Results for crystals that contain hafnium, density and mean nearest-neighbour distance

Calculated here with PET-OMAD-S in UPET: density and mean nearest-neighbour distance of 12 crystals that contain hafnium, one row per crystal. The mean atomic mass is not a calculated result but follows directly from the formula.

| crystal | structure | mean atomic mass (u) | density (g/cm³) | mean nearest-neighbour distance (Å) |
|---|---|---|---|---|
| ZrHfTi2O8 | Pm | 41.12 | 3.7 | 1.88 |
| Zr2HfO6 | Immm | 50.77 | 7.9 | 2.18 |
| KLaHfNbO6 | F-43m | 54.54 | 6.8 | 2.18 |
| LiHf2BiO6 | P4/mmm | 66.89 | 8.3 | 2.18 |
| Hf3Nb2N5 | C2/m | 79.13 | 11.9 | 2.19 |
| Hf4C3N | Cmmm | 95.50 | 13.2 | 2.29 |
| ZrHf2In3C6 | P2/m | 72.06 | 9.2 | 2.31 |
| Hf3AlN | Cmcm | 115.29 | 11.7 | 2.35 |
| Hf3NbAlSi3 | Pm | 92.45 | 9.2 | 2.56 |
| HfTa3Si4 | Pmm2 | 104.21 | 10.8 | 2.64 |
| HfRu3 | Cu3Au type | 120.42 | 13.5 | 2.76 |
| Hf2Ag | I4/mmm | 154.95 | 12.9 | 2.97 |

There is a general tendency for a larger mean nearest-neighbour distance to come with a higher mean atomic mass. Not every pair follows the tendency. The mean nearest-neighbour distance of ZrHf2In3C6 is larger than that of Hf3Nb2N5 (2.31 Å versus 2.19 Å), while its mean atomic mass of 72.06 u is lower than the 79.13 u of Hf3Nb2N5. Range of mean nearest-neighbour distance: from 1.88 Å for ZrHfTi2O8 up to 2.97 Å for Hf2Ag.